### Values of elastic constant C13, elastic constant C33 and band gap in crystals that contain oxygen

Here we report calculated elastic constant C13, elastic constant C33 and band gap for 6 crystals that contain oxygen. All values come from PBEsol calculations run in VASP 6.6.1. Compared with measurements, band gaps from PBEsol are usually on the small side.

```
crystal	structure	C13 (GPa)	C33 (GPa)	band gap (eV)
LuGaIn2O6	P-6m2	105.4	241	1.449
CsLiNb2O6	P4/mmm	82.9	387	1.394
CsNbO3	P4mm	46.0	59	1.609
SiGePb6O2	P4/mmm	37.3	113	0.000
CsNO3	R3m	10.9	10	3.179
ScGaCu2O4	P-3m1	108.9	441	1.047
```

Looking at the band gap, the largest value belongs to CsNO3 (3.179 eV) and the smallest to SiGePb6O2 (0.000 eV). Crystals with a higher elastic constant C33 tend to have a smaller band gap, though not necessarily without exceptions. One departure concerns CsLiNb2O6 and SiGePb6O2. With 387 GPa, CsLiNb2O6 has a higher elastic constant C33 than SiGePb6O2 with 113 GPa, but its band gap is larger: 1.394 eV compared with 0.000 eV.